### Calculated density of states near the Fermi level, net spin moment per atom and degree of spin polarisation near the Fermi level for a set of crystals that contain silicon

VASP calculations with LAK give the density of states near the Fermi level, net spin moment per atom and degree of spin polarisation near the Fermi level of the 10 crystals that contain silicon listed here. All crystal structures had been relaxed with PBEsol prior to these calculations.

```json
[
  {"crystal": "Hf2CoNi3Si4", "structure": "C222", "DOS within 0.2 eV of the Fermi level (states/eV per atom)": 0.4, "net moment per atom (μB)": 0.2, "degree of spin polarisation (%)": 2},
  {"crystal": "YMn2Si2", "structure": "I4/mmm", "DOS within 0.2 eV of the Fermi level (states/eV per atom)": 0.5, "net moment per atom (μB)": 0.9, "degree of spin polarisation (%)": 37},
  {"crystal": "Hf2CoPt3Si4", "structure": "C222", "DOS within 0.2 eV of the Fermi level (states/eV per atom)": 0.4, "net moment per atom (μB)": 0.1, "degree of spin polarisation (%)": 10},
  {"crystal": "LuMnCoSi2", "structure": "I-4m2", "DOS within 0.2 eV of the Fermi level (states/eV per atom)": 0.4, "net moment per atom (μB)": 0.7, "degree of spin polarisation (%)": 55},
  {"crystal": "Ti3Co3SiGe2", "structure": "P-62m", "DOS within 0.2 eV of the Fermi level (states/eV per atom)": 0.5, "net moment per atom (μB)": 0.3, "degree of spin polarisation (%)": 13},
  {"crystal": "NbMnSi", "structure": "P-62m", "DOS within 0.2 eV of the Fermi level (states/eV per atom)": 0.7, "net moment per atom (μB)": 0.9, "degree of spin polarisation (%)": 3},
  {"crystal": "HfVSiC", "structure": "R3m", "DOS within 0.2 eV of the Fermi level (states/eV per atom)": 0.5, "net moment per atom (μB)": 0.2, "degree of spin polarisation (%)": 13},
  {"crystal": "Fe2Si", "structure": "P6_3/mmc", "DOS within 0.2 eV of the Fermi level (states/eV per atom)": 0.7, "net moment per atom (μB)": 1.5, "degree of spin polarisation (%)": 63},
  {"crystal": "ZrCoMoSi2", "structure": "I-4m2", "DOS within 0.2 eV of the Fermi level (states/eV per atom)": 0.6, "net moment per atom (μB)": 0.5, "degree of spin polarisation (%)": 11},
  {"crystal": "EuSiCO", "structure": "P3m1", "DOS within 0.2 eV of the Fermi level (states/eV per atom)": 0.8, "net moment per atom (μB)": 1.5, "degree of spin polarisation (%)": 69}
]
```

Crystals with a larger net spin moment per atom mostly have a higher density of states near the Fermi level as well. One departure: LuMnCoSi2 exceeds HfVSiC in net spin moment per atom (0.7 μB against 0.2 μB), while its density of states near the Fermi level of 0.4 states/eV per atom is lower than the 0.5 states/eV per atom of HfVSiC. Crystals that contain hafnium (3 in total) average 0.2 μB in net spin moment per atom, the others 0.9 μB.